# Computed band gap and surface energy of selected films that contain arsenic

The table below gives the band gap and surface energy of 12 films that contain arsenic. All values were calculated with r2SCAN in GPAW 26.7.0.

| crystal | crystal structure | film | band gap (eV) | surface energy (J/m²) |
|---|---|---|---|---|
| RbAsF6(11-20) | R-3 | 11.4 Å | 6.50 | 0.121 |
| In2AsN(100) | Pmn2_1 | 3.9 Å | 1.81 | 0.413 |
| Ga2SbAs(11-20) | P3m1 | 10.6 Å | 1.11 | 0.482 |
| AuSnAs(100) | C2 | 10.0 Å | 0.00 | 0.510 |
| KSnAs(10-10) | P6_3mc | 14.2 Å | 0.00 | 0.651 |
| SrAgAs(11-20) | P6_3/mmc | 4.4 Å | 0.81 | 0.828 |
| AlAs(110) | zinc blende | 16.1 Å | 1.38 | 0.863 |
| PdPtAs4(100) | P-1 | 4.2 Å | 0.00 | 0.873 |
| IrAs2(010) | P2_1/c | 9.1 Å | 0.00 | 1.493 |
| Nb2As3P(010) | Cm | 5.0 Å | 0.00 | 1.694 |
| V2AsC(11-20) | P6_3/mmc | 6.1 Å | 0.00 | 2.267 |
| TaNbAsP(010) | Imm2 | 5.1 Å | 0.00 | 2.707 |

No crystal in the table exceeds the surface energy of TaNbAsP(010), which is 2.707 J/m², and none falls below that of RbAsF6(11-20), which is 0.121 J/m². On the whole, a larger band gap goes together with a lower surface energy in this table. The tendency does not hold for AlAs(110) and AuSnAs(100). With 1.38 eV against 0.00 eV, AlAs(110) has the larger band gap, but with 0.863 J/m² against 0.510 J/m², its surface energy is higher.